**Table of density of states near the Fermi level and change in volume per atom for point defects in crystals that contain selenium**

I ran rVV10 calculations in the unnamed plane-wave code for 16 point defects in crystals that contain selenium, and the table gives the density of states near the Fermi level and change in volume per atom that came out of them.

| crystal | crystal structure | defect | DOS within 0.4 eV of the Fermi level (states/eV per atom) | change in volume (%) |
|---|---|---|---|---|
| Hf3TaTeSe7 | P3m1 | Re-doped, cell of 48 atoms | 0.22 | -0.27 |
| Zr2HfTe2Se2S2 | C2 | Ti-doped, cell of 27 atoms | 0.23 | -1.46 |
| ZrSe3 | P2_1/m | 4.17% Bi | 0.26 | -0.98 |
| Ge3Sb2Se6 | R3m | 25% Si | 0.27 | -3.13 |
| Sb8Se3 | R-3m | Br-doped, cell of 33 atoms | 0.28 | 1.19 |
| PdPt5Se12 | C2/m | Br-doped, cell of 36 atoms | 0.28 | 0.66 |
| Hf2TeSeS2 | P3m1 | I-doped, cell of 24 atoms | 0.32 | -0.21 |
| Pt5Te2Se8 | P3m1 | As-doped, cell of 45 atoms | 0.33 | -0.14 |
| PtSe2 | CdI2 type | 16.7% Mg | 0.35 | 0.45 |
| W2Mo2Te7Se | Pm | Bi-doped, cell of 24 atoms | 0.38 | -0.63 |
| HgSnTeSe | Pm | 25% As, −1.6% biaxial strain in the (100) plane | 0.39 | -1.20 |
| Mo4Te5Se3 | Pm | Bi-doped, cell of 24 atoms | 0.46 | 4.71 |
| ZrTiSe4 | P2/m | 12.5% Bi | 0.47 | 2.92 |
| TiNbSe | P4/nmm | Br-doped, cell of 24 atoms | 0.67 | 0.66 |
| NbSe2 | P6_3/mmc | Sb-doped, cell of 24 atoms | 0.68 | 3.04 |
| VSe2 | CdI2 type | I-doped, cell of 27 atoms | 0.69 | 2.30 |

- As a tendency, the change in volume per atom and the density of states near the Fermi level rise together in this table.
- Br-doped Sb8Se3 and HgSnTeSe with 25% As go against this: with 1.19 % against -1.20 %, Br-doped Sb8Se3 has the larger change in volume per atom, while its density of states near the Fermi level (0.28 states/eV per atom) is lower than that of HgSnTeSe with 25% As (0.39 states/eV per atom).
- Averaged over the 3 crystals that contain hafnium, the density of states near the Fermi level is 0.26 states/eV per atom, compared with 0.42 states/eV per atom for the remaining crystals.